Crystals that contain lanthanum: calculated volume per atom, density and minimum direct gap

We calculate the volume per atom, density and minimum direct gap of 9 crystals that contain lanthanum with PBE in ABINIT 10.8.3, and the table below gives the results. The column of mean atomic masses needs no calculation, since the formula fixes it.

<table>
<tr><th>crystal</th><th>structure</th><th>volume per atom (Å³)</th><th>density (g/cm³)</th><th>mean atomic mass (u)</th><th>minimum direct gap (eV)</th></tr>
<tr><td>La2WO6</td><td>R-3</td><td>20.75</td><td>4.96</td><td>62</td><td>3.09</td></tr>
<tr><td>LaCuO2</td><td>R-3m</td><td>18.48</td><td>5.27</td><td>59</td><td>2.51</td></tr>
<tr><td>LaYO3</td><td>P3m1</td><td>15.21</td><td>6.02</td><td>55</td><td>4.45</td></tr>
<tr><td>La2MoO6</td><td>R-3</td><td>20.59</td><td>4.21</td><td>52</td><td>2.47</td></tr>
<tr><td>LaScO3</td><td>P3m1</td><td>14.15</td><td>5.44</td><td>46</td><td>3.67</td></tr>
<tr><td>LaAlO3</td><td>P3m1</td><td>13.79</td><td>5.15</td><td>43</td><td>2.51</td></tr>
<tr><td>LaBe2N2Cl</td><td>P-6m2</td><td>12.93</td><td>4.72</td><td>37</td><td>1.44</td></tr>
<tr><td>LaNbSi2O8</td><td>I-4m2</td><td>12.11</td><td>4.75</td><td>35</td><td>2.36</td></tr>
<tr><td>LaScAl2O6</td><td>P-3m1</td><td>12.07</td><td>4.59</td><td>33</td><td>3.92</td></tr>
</table>

Of all entries, La2WO6 shows the largest volume per atom (20.75 Å³) and LaScAl2O6 the smallest volume per atom (12.07 Å³). The volume per atom tends to rise with the mean atomic mass: where the mean atomic mass is higher, the volume per atom is mostly larger too. LaCuO2 and La2MoO6 go against this tendency: LaCuO2 has the higher mean atomic mass (59 u against 52 u), yet its volume per atom is smaller, 18.48 Å³ against 20.59 Å³. Volumes from PBE tend to be slightly larger than measured ones, which makes densities slightly too low.